Each of the 13 films with (11-20) faces that contain nitrogen in the table was calculated with PBEsol in VASP 6.6.1, and the columns give the surface energy and band gap that came out.

| crystal | crystal structure | film | surface energy (J/m²) | band gap (eV) |
|---|---|---|---|---|
| Al2Ga3P4N(11-20) | R3m | 5.6 Å | 0.842 | 0.5 |
| Ca2N(11-20) | R-3m | 8.9 Å | 0.904 | 0.0 |
| ZnSnN2(11-20) | P-6m2 | 5.4 Å | 1.075 | 0.0 |
| AlGaB2N4(11-20) | P3m1 | 4.3 Å | 1.393 | 1.6 |
| AlB2N3(11-20) | P3m1 | 6.9 Å | 1.450 | 1.9 |
| ZrWN2(11-20) | P-6m2 | 3.6 Å | 1.510 | 0.0 |
| AlN(11-20) | P6_3/mmc | 9.9 Å | 2.145 | 2.1 |
| GaAlN2(11-20) | R3m | 6.3 Å | 2.164 | 2.0 |
| BN(11-20) | wurtzite | 8.9 Å | 2.567 | 3.8 |
| Mo2N(11-20) | R-3m | 5.8 Å | 2.951 | 0.0 |
| Ti2N(11-20) | R-3m | 7.5 Å | 2.964 | 0.0 |
| NbVCN(11-20) | P3m1 | 4.3 Å | 2.967 | 0.0 |
| TaNbN(11-20) | P3m1 | 7.7 Å | 2.969 | 0.0 |

We looked for a trend between the band gap and the surface energy here and found none worth stating. Sorted from the highest surface energy to the lowest surface energy, the list starts with TaNbN(11-20) at 2.969 J/m² and ends with Al2Ga3P4N(11-20) at 0.842 J/m².